Zirconium-doped crystals and their computed substitution energy and distance to the site's neighbours

For 11 zirconium-doped crystals, the following table gives the substitution energy and distance to the site's neighbours. These values come from calculations with PET-OMat-S, carried out in UPET 0.3.1.

| crystal | crystal structure | defect | substitution energy (eV) | mean distance to neighbours (Å) |
|---|---|---|---|---|
| IrO2 | P4_2/mnm | Zr-doped, cell of 24 atoms | -6.9 | 2.08 |
| Ta5NbN6 | Cm | Zr-doped, cell of 24 atoms | -0.9 | 2.23 |
| Sc3In2N5 | C2/m | Zr-doped, cell of 30 atoms | -4.3 | 2.26 |
| WMoN2 | P6_3/mmc | Zr-doped, cell of 32 atoms | -2.6 | 2.28 |
| Hf5VC2N4 | Cm | Zr-doped, cell of 36 atoms | 0.0 | 2.28 |
| Hf3TiC4 | Cmmm | Zr-doped, cell of 32 atoms | -0.3 | 2.32 |
| HfOs | R-3m | Zr-doped, +2% biaxial strain in the (111) plane, cell of 32 atoms | 0.3 | 2.85 |
| TaNbAl6 | P4/mmm | Zr-doped, cell of 32 atoms | -0.1 | 2.87 |
| TiNbSi2 | Immm | Zr-doped, cell of 32 atoms | -0.2 | 2.88 |
| ScHf3 | P6_3/mmc | Zr-doped, cell of 24 atoms | 0.0 | 3.17 |
| La2Au5Pd5 | P-3m1 | Zr-doped, cell of 36 atoms | 1.8 | 3.48 |

Zr-doped La2Au5Pd5 stands out with a substitution energy of 1.8 eV, the highest in the table, while the substitution energy of Zr-doped IrO2, at -6.9 eV, is the lowest. On the whole, the distance to the site's neighbours and the substitution energy rise together: where the distance to the site's neighbours is larger, the substitution energy is mostly higher too, with some exceptions. A counterexample is provided by Zr-doped TiNbSi2, whose distance to the site's neighbours of 2.88 Å is larger than the 2.28 Å of Zr-doped Hf5VC2N4, while its substitution energy (-0.2 eV) is nevertheless lower than the 0.0 eV of Zr-doped Hf5VC2N4.

The defects considered here are neutral, and their energies refer to atoms exchanged with the pure elements.